### Numerical results for crystals that contain palladium: formation energy and density of states near the Fermi level

Listed below are 10 crystals that contain palladium with their formation energy and density of states near the Fermi level, calculated in SIESTA at the PBEsol level. Unlike the other columns, the mean atomic mass comes directly from the formula.

| crystal | structure | mean atomic mass (u) | formation energy (eV/atom) | DOS within 0.2 eV of the Fermi level (states/eV per atom) |
|---|---|---|---|---|
| Ta3CoPd2Ge3 | Amm2 | 115 | −0.367 | 0.74 |
| CoNiPdPt | Pmmm | 105 | −0.003 | 1.39 |
| PdPt3Si4 | Pm | 100 | −0.683 | 0.23 |
| ZnInCdPd | P4mm | 100 | −0.272 | 0.26 |
| FePd | R-3m | 81 | 0.029 | 0.86 |
| Ni3PdSiGe | P3m1 | 64 | −0.442 | 0.56 |
| Li4NiPdAs4 | C2/m | 49 | −0.444 | 0.21 |
| PdO2 | I4_1/amd | 46 | −0.225 | 0.60 |
| FePdB2 | I-4m2 | 46 | −0.225 | 0.61 |
| K2PdF4 | I4/mmm | 37 | −2.227 | 0.24 |

Ordering the crystals by density of states near the Fermi level shows that the formation energy is generally higher where the density of states near the Fermi level is higher. Ta3CoPd2Ge3 and PdO2 depart from this tendency. The density of states near the Fermi level of Ta3CoPd2Ge3 is higher (0.74 states/eV per atom against 0.60 states/eV per atom), but its formation energy is lower (−0.367 eV/atom against −0.225 eV/atom). Of all entries, CoNiPdPt has the highest density of states near the Fermi level (1.39 states/eV per atom) and Li4NiPdAs4 the lowest density of states near the Fermi level (0.21 states/eV per atom).